Basal-plane thermal expansion coefficient at 300 K, elastic constant C11 and entropy at 298 K across crystals that contain aluminium

This table gives basal-plane thermal expansion coefficient at 300 K, elastic constant C11 and entropy at 298 K for 8 crystals that contain aluminium. Calculations done in VASP 6.6.1 at the PBEsol level.

| crystal | basal-plane thermal expansion coefficient at 300 K (×10⁻⁶/K) | C11 (GPa) | entropy at 298 K (J/(K·mol of atoms)) |
|---|---|---|---|
| AlB2 (P6/mmm) | 6 | 567.02 | 12 |
| AlBAs2 (R3m) | 6 | 165.72 | 23 |
| Al2GaAs3 (P3m1) | 4 | 133.38 | 30 |
| Al2GaAs2P (P3m1) | 4 | 141.68 | 27 |
| Al2GaSb3 (P3m1) | 4 | 97.76 | 35 |
| AlBP2 (P-4m2) | 3 | 223.85 | 16 |
| TiAl (P-3m1) | 9 | 172.47 | 28 |
| AlAgO2 (R-3m) | 9 | 303.75 | 18 |

Most crystals here follow one pattern. The higher the elastic constant C11, the lower the entropy at 298 K. A few break it. One case that does not fit: TiAl against AlBAs2. The elastic constant C11 of TiAl is higher (172.47 GPa against 165.72 GPa). Its entropy at 298 K is higher (28 J/(K·mol of atoms) against 23 J/(K·mol of atoms)). Of these crystals, 3 contain gallium. Their elastic constants C11 average 124.27 GPa, against 286.56 GPa for the others.